# Calculated minimum optical phonon frequency, lattice parameter a, maximum zone-centre phonon frequency without LO shift and formation energy of crystals with the cubic perovskite structure that contain hydrogen

Calculations with PBEsol in VASP yield the minimum optical phonon frequency, lattice parameter a, maximum zone-centre phonon frequency without LO shift and formation energy of 9 crystals with the cubic perovskite structure that contain hydrogen, which the table collects.

| crystal | min. optical phonon at Γ (cm⁻¹) | a (Å) | max. phonon at Γ, no LO shift (cm⁻¹) | formation energy (eV/atom) |
|---|---|---|---|---|
| KSnH3 | -1035.20 | 4.2949 | 555 | 0.0420 |
| KSrH3 | -564.09 | 4.5607 | 1279 | 0.0345 |
| SrAuH3 | 84.40 | 3.9099 | 964 | -0.3701 |
| SrCuH3 | 119.66 | 3.7069 | 1022 | -0.3801 |
| CsMoH3 | 123.77 | 4.1049 | 757 | 0.4521 |
| KCrH3 | 181.05 | 3.8453 | 1095 | 0.0168 |
| KCuH3 | 193.57 | 3.6684 | 1006 | -0.0148 |
| CaFeH3 | 217.82 | 3.4659 | 1459 | -0.4020 |
| LiSrH3 | 298.68 | 3.7545 | 1092 | -0.5703 |

With 0.4521 eV/atom, CsMoH3 has the highest formation energy of all, while the formation energy of LiSrH3, -0.5703 eV/atom, is the lowest in the table. Crystals with a higher formation energy tend to have a larger lattice parameter a as well, though not without exception. The tendency does not hold for CsMoH3 and KSrH3. Although CsMoH3 has a higher formation energy (0.4521 eV/atom, compared with 0.0345 eV/atom), its lattice parameter a is smaller: 4.1049 Å against 4.5607 Å. A mean formation energy of -0.3215 eV/atom is found for the 4 crystals that contain strontium, compared with 0.0188 eV/atom for the rest. The table follows the usual convention of reporting imaginary phonon frequencies as negative values. Any such value indicates that the structure is unstable in the form considered.